Results for crystals of space group P1, band gaps

Calculated band gaps are given for 13 crystals of space group P1. The calculations were done with HSE06@PBE in GPAW 26.7.0. The crystal structures were relaxed beforehand with PBE. This is a different method. No calculation gives the mean atomic mass. It is read from the formula.

```
crystal	band gap (eV)	mean atomic mass (u)
SiGe4SnN8	2.701	39.24
Te4Se5	1.121	100.58
CsSrBr3	5.272	92.05
ZrHf2SnSe8	0.671	99.89
TaNbAl2N4O2	4.298	41.58
Ga4Ag4TeSeS6	1.680	69.33
Al7Sb3AsP3	1.798	51.57
Al5GaWO12	4.827	30.55
Al5Sb2AsP2	1.825	51.53
MgZn3Ge2Sn2N8	2.134	44.70
Te7Se2	0.724	116.79
AlGaIn6P8	1.443	64.59
Si2Ge3SnN8	3.166	36.06
```

The mean atomic mass and the band gap tend to move in opposite directions. A higher mean atomic mass is mostly found with a smaller band gap. One exception is CsSrBr3 compared with MgZn3Ge2Sn2N8: CsSrBr3 has the higher mean atomic mass of the two (92.05 u against 44.70 u), yet its band gap is larger (5.272 eV against 2.134 eV).

A mean band gap of 1.049 eV is obtained for the 4 crystals that contain selenium. The remaining crystals give 3.052 eV. At the top of the range in band gap stands CsSrBr3, with 5.272 eV. At the bottom stands ZrHf2SnSe8, with 0.671 eV.

These results do not establish that all of the crystals can be made. Some exist only on paper.